# Point defects in crystals that contain chlorine: calculated gap between filled and empty levels and defect formation energy

For 7 point defects in crystals that contain chlorine, the table shows the gap between filled and empty levels and defect formation energy. These were obtained from rev-vdW-DF2 calculations in VASP 6.6.1.

<table>
<tr><th>crystal</th><th>crystal structure</th><th>defect</th><th>gap between filled and empty levels (eV)</th><th>defect formation energy (eV)</th></tr>
<tr><td>Zn3CdCl8</td><td>R-3m</td><td>Cd-on-Zn antisite, cell of 24 atoms</td><td>3.68</td><td>0.1</td></tr>
<tr><td>Ag2ReCl6</td><td>R-3</td><td>Ag vacancy, cell of 35 atoms</td><td>0.00</td><td>0.3</td></tr>
<tr><td>CrClO</td><td>Pmmn</td><td>O interstitial, cell of 25 atoms</td><td>0.68</td><td>0.4</td></tr>
<tr><td>BiSCl</td><td>Pnma</td><td>Ar interstitial, cell of 25 atoms</td><td>1.77</td><td>1.8</td></tr>
<tr><td>ScAlCl6</td><td>R3</td><td>Al-on-Sc antisite, cell of 32 atoms</td><td>3.66</td><td>2.4</td></tr>
<tr><td>BeCl2</td><td>Ibam</td><td>Be interstitial, cell of 31 atoms</td><td>4.00</td><td>2.7</td></tr>
<tr><td>CrCl3</td><td>R-3</td><td>Cl vacancy, cell of 31 atoms</td><td>0.51</td><td>2.8</td></tr>
</table>

The defect formation energy of the Cl vacancy in CrCl3 is 2.8 eV, the highest in the table. The defect formation energy of the Cd-on-Zn antisite in Zn3CdCl8 is 0.1 eV, the lowest. The defect formation energy does not follow the gap between filled and empty levels in any clear way in this table. The gap between filled and empty levels is almost equal for the Cd-on-Zn antisite in Zn3CdCl8 (3.68 eV) and the Al-on-Sc antisite in ScAlCl6 (3.66 eV). The defect formation energy, however, is 0.1 eV for the Cd-on-Zn antisite in Zn3CdCl8 and 2.4 eV for the Al-on-Sc antisite in ScAlCl6. All defects here carry no charge. The energies refer to exchange of atoms with the pure elements.